Below are the minimum direct gaps of 11 crystals of space group P-42m. They were calculated with VASP 6.6.1, using HSE06. The crystal structures had been relaxed with PBEsol before these calculations. The mean atomic mass required no calculation. It was determined from the formula of each crystal.

| crystal | mean atomic mass (u) | minimum direct gap (eV) |
|---|---|---|
| HfTi3O8 | 37.51 | 4.2 |
| TaNbCu6Se8 | 80.43 | 2.6 |
| Sc6AlInN8 | 32.72 | 3.5 |
| ZnCdHg2Te4 | 136.17 | 0.8 |
| YAl2GaN4 | 33.58 | 3.9 |
| HfSn3O8 | 55.22 | 3.3 |
| ZrHf3O8 | 62.89 | 6.2 |
| Si14GeC | 29.86 | 0.9 |
| Li2AuAsS4 | 51.75 | 1.5 |
| Zr3HfO8 | 48.35 | 5.9 |
| Li2AuAsO4 | 43.72 | 1.9 |

In these results, minimum direct gap and mean atomic mass did not appear to be related in any clear way. The largest minimum direct gap was found for ZrHf3O8, at 6.2 eV. The smallest minimum direct gap belonged to ZnCdHg2Te4, at 0.8 eV. The mean minimum direct gap was 4.9 eV for the 4 crystals that contain hafnium, and 2.2 eV for the rest.